### Debye temperature and elastic constant C33 in crystals of four elements

For 10 crystals of four elements, Debye temperature and elastic constant C33 were calculated with SevenNet-0, using SevenNet. The results are collected below.

```
crystal	elastic Debye temperature (K)	C33 (GPa)
ScAl2SbO6 (R3)	589	214.4
NbMo2CN2 (P3m1)	540	647.4
La2AlGaO6 (R-3)	497	294.1
BaSr2Nb3O9 (P4/mmm)	478	307.4
Zn3AlGaO6 (R3m)	438	274.8
CaTiO2F2 (R3m)	409	163.6
Li2V3MnO8 (R3m)	386	133.6
BaSnSO2 (P4/mmm)	382	199.1
CaZn6CdS8 (P-42m)	281	81.0
Al2In2SbAs3 (R3m)	227	89.1
```

For most crystals, the higher the elastic constant C33, the higher the Debye temperature. The trend does not always hold. BaSr2Nb3O9 has a higher elastic constant C33 than ScAl2SbO6 (307.4 GPa against 214.4 GPa), yet its Debye temperature is lower: 478 K compared with 589 K. At 589 K, the Debye temperature of ScAl2SbO6 is the highest in the table. At 227 K, that of Al2In2SbAs3 is the lowest.